**Volume per atom, band gap and density of crystals that contain sodium**

The table below lists the volume per atom, band gap and density of 9 crystals that contain sodium, as calculated with r2SCAN in the unnamed code.

| crystal | structure | volume per atom (Å³) | band gap (eV) | density (g/cm³) |
|---|---|---|---|---|
| NaSc2AgSe4 | P4/mmm | 21.4 | 0.00 | 5.202 |
| NaCd4As3 | R-3m | 24.6 | 0.00 | 5.894 |
| Na4Cd2CS2 | P4/mmm | 20.7 | 0.00 | 3.507 |
| NaLiBi2O6 | R32 | 12.6 | 0.84 | 7.164 |
| Na2O | Pn-3m | 20.7 | 1.07 | 1.658 |
| NaBiO3 | C2/m | 15.0 | 1.62 | 6.193 |
| NaLaHf2O6 | Cmmm | 13.4 | 3.52 | 7.624 |
| NaSrInHg | P4/nmm | 29.2 | 0.00 | 6.058 |
| NaSn2As2 | C2/m | 26.0 | 0.00 | 5.237 |

As a rule, the crystals with the larger volume per atom are those with the smaller band gap. NaBiO3 and NaLiBi2O6 run against this tendency. Although NaBiO3 has the larger volume per atom (15.0 Å³, compared with 12.6 Å³ for NaLiBi2O6), its band gap of 1.62 eV is larger than the 0.84 eV of NaLiBi2O6.